For 11 films with (110) faces, the following table gives the minimum direct gap, electron affinity and ionisation energy as calculated with LDA in Quantum ESPRESSO 7.5. Before these calculations, the crystal structures are relaxed with PBEsol.

| crystal | crystal structure | film | minimum direct gap (eV) | electron affinity (eV) | ionisation energy (eV) |
|---|---|---|---|---|---|
| Ti3Sn3Se2S10(110) | – | 8 Å, Se at the surface | 0.508 | 5.8 | 6.27 |
| TiSnS4(110) | – | 8 Å, S at the surface | 0.531 | 5.8 | 6.28 |
| ZnSe(110) | zinc blende | 15.9 Å | 1.462 | 4.4 | 5.84 |
| InAs(110) | – | 9 Å, As at the surface | 0.737 | 4.3 | 5.07 |
| PbTe(110) | rock salt | 18.2 Å | 0.675 | 4.3 | 4.92 |
| Pb3TeSeS(110) | I4mm | 9.3 Å | 0.641 | 4.0 | 4.66 |
| Si(110) | diamond | 15.4 Å, H-capped | 0.765 | 4.0 | 4.76 |
| MgZnO2(110) | P4/mmm | 10.6 Å | 2.683 | 3.6 | 4.91 |
| HfO2(110) | I4_1/amd | 7.0 Å | 3.370 | 2.8 | 6.22 |
| LiI(110) | rock salt | 6.3 Å | 3.135 | 2.6 | 5.66 |
| CsCl(110) | rock salt | 9.8 Å | 4.176 | 1.6 | 5.76 |

CsCl(110) has the largest minimum direct gap in the table, 4.176 eV, and Ti3Sn3Se2S10(110) has the smallest, 0.508 eV. Where the electron affinity is larger, the minimum direct gap is mostly smaller. Compared with Pb3TeSeS(110), ZnSe(110) has a larger electron affinity, 4.4 eV against 4.0 eV, but a minimum direct gap that is larger, 1.462 eV against 0.641 eV. Averaged over the 3 crystals that contain sulfur, the minimum direct gap is 0.560 eV, compared with 2.125 eV for the rest.